For 6 sheets that contain sulfur I have put together the ionisation energy, electron affinity and minimum direct gap below. None of these numbers are measured. They come from r2SCAN calculations run in GPAW. The crystal structures themselves had been relaxed beforehand with a different method, PBE.

```
crystal     ionisation energy (eV)  electron affinity (eV)  minimum direct gap (eV)
HfS2                           6.7                     5.1                      2.4
Sb2S3                          6.1                     5.1                      1.2
ZrHfSe2S2                      6.1                     5.3                      1.0
Zr2TiSe2S4                     6.1                     5.5                      0.7
GeSnSe2S2                      6.2                     5.7                      0.7
Hf2TiSe2S4                     6.1                     5.5                      0.6
```

As a rough guide, the crystals whose minimum direct gap is larger are mostly the ones whose electron affinity is smaller. Compare GeSnSe2S2 with Hf2TiSe2S4: the minimum direct gap is 0.7 eV for GeSnSe2S2 and 0.6 eV for Hf2TiSe2S4, so GeSnSe2S2 has the larger minimum direct gap. Even so, its electron affinity of 5.7 eV is larger than the 5.5 eV of Hf2TiSe2S4.